# Computed minimum optical phonon frequency, lattice parameter a and maximum zone-centre phonon frequency without LO shift of selected crystals of the Cu3Au type

The table below lists the minimum optical phonon frequency, lattice parameter a and maximum zone-centre phonon frequency without LO shift of 10 crystals of the Cu3Au type, calculated with WC in SIESTA.

| crystal | min. optical phonon at Γ (cm⁻¹) | a (Å) | max. phonon at Γ, no LO shift (cm⁻¹) |
|---|---|---|---|
| CaIn3 | 74.29 | 4.66 | 181.7 |
| AuPt3 | 124.54 | 3.97 | 198.4 |
| Ag3Au | 112.86 | 4.06 | 188.1 |
| AgAu3 | 108.78 | 4.08 | 182.2 |
| SrIn3 | 58.18 | 4.79 | 141.3 |
| Ni3Ru | 175.29 | 3.55 | 240.0 |
| CuAg3 | 122.93 | 3.96 | 207.9 |
| Ni3Pd | 199.71 | 3.59 | 299.7 |
| NaIn3 | 63.58 | 4.65 | 176.2 |
| Ni3Si | 201.31 | 3.47 | 330.2 |

The minimum optical phonon frequency ranges from 58.18 cm⁻¹ for SrIn3 to 201.31 cm⁻¹ for Ni3Si. As a rule, though with some exceptions, the crystals with the higher minimum optical phonon frequencies also have the higher maximum zone-centre phonon frequencies without LO shift. For AuPt3 (minimum optical phonon frequency 124.54 cm⁻¹, maximum zone-centre phonon frequency without LO shift 198.4 cm⁻¹) and CuAg3 (minimum optical phonon frequency 122.93 cm⁻¹, maximum zone-centre phonon frequency without LO shift 207.9 cm⁻¹), the tendency fails: the higher minimum optical phonon frequency belongs to AuPt3, yet its maximum zone-centre phonon frequency without LO shift is lower. Among the 3 crystals that contain nickel, the minimum optical phonon frequency averages 192.10 cm⁻¹, while the others average 95.02 cm⁻¹.